The table below collects the calculated formation energy and density of 18 crystals that contain carbon, obtained with PET-MAD-S 1.6 in UPET.

\begin{tabular}{lrrr}
\hline
crystal & structure & formation energy (eV/atom) & density (g/cm³) \\
\hline
CdHgC2N4 & P-3m1 & 0.174 & 6.0 \\
Sc2Cu3Ru3C2 & P-4m2 & -0.093 & 7.8 \\
Ta2NbCN2 & Pm & -0.988 & 11.7 \\
GeSn2C & R3m & 0.629 & 6.1 \\
Ti3CN2 & Immm & -1.716 & 5.2 \\
Hf4CN3 & R-3m & -1.752 & 13.4 \\
Ta2Si3Ge3C2 & R3m & 0.384 & 6.9 \\
SnC & R3m & 0.729 & 6.7 \\
TaSiC2 & P6\_3mc & -0.041 & 7.9 \\
WC2 & P6\_222 & 1.230 & 13.2 \\
Nb5Ge2SnC2 & R3m & 0.189 & 7.0 \\
ZrHfCN & Cm & -1.594 & 10.0 \\
Zr2Si3Ge3C2 & R3m & 0.170 & 4.7 \\
TaC & R3m & -0.237 & 11.5 \\
HfTiC & Cmmm & -0.766 & 9.1 \\
TiSi4C5 & R3m & -0.288 & 3.4 \\
Zr4CN2 & I-4m2 & -1.528 & 6.7 \\
GeSnC2 & R3m & 0.713 & 6.2 \\
\hline
\end{tabular}

Within this set, knowing the formation energy gives no clear indication of the density.